In this example we computed the band gap, refractive index and volume per atom of 13 crystals that contain oxygen. Every calculation used r2SCAN+D3(BJ)-ATM and was run in the unnamed plane-wave code.

| crystal | structure | band gap (eV) | long-wavelength refractive index | volume per atom (Å³) |
|---|---|---|---|---|
| GeO2 | rutile | 2.58 | 2.00 | 9.3 |
| YAlO3 | R-3c | 5.68 | 1.99 | 10.0 |
| Y2O3 | R-3c | 5.06 | 1.97 | 14.5 |
| SrZrO3 | I4/mcm | 4.26 | 2.06 | 13.8 |
| TeO3 | R-3c | 2.00 | 2.13 | 11.4 |
| GeO2 | Pbcn | 2.88 | 2.02 | 9.1 |
| Sr2ZrTiO6 | I4/m | 3.13 | 2.20 | 12.8 |
| HfO2 | P2_1/c | 4.60 | 2.13 | 11.5 |
| Al2O3 | R-3c | 7.21 | 1.75 | 8.4 |
| SiO2 | P1 | 6.55 | 1.41 | 16.9 |
| BaZrO3 | I4/mcm | 3.76 | 2.12 | 14.8 |
| Ba3Nb2O8 | R-3m | 5.29 | 1.89 | 17.3 |
| SiGeO4 | P1 | 5.20 | 1.47 | 17.6 |

The band gap and the refractive index tended to move in opposite directions. Crystals whose band gap was larger mostly had a refractive index that was lower. The trend did not hold for every pair. HfO2 had the larger band gap (4.60 eV against 2.58 eV), yet its refractive index (2.13) was higher than that of GeO2 (rutile) (2.00). Of all the crystals, Sr2ZrTiO6 had the highest refractive index (2.20), while SiO2 had the lowest (1.41).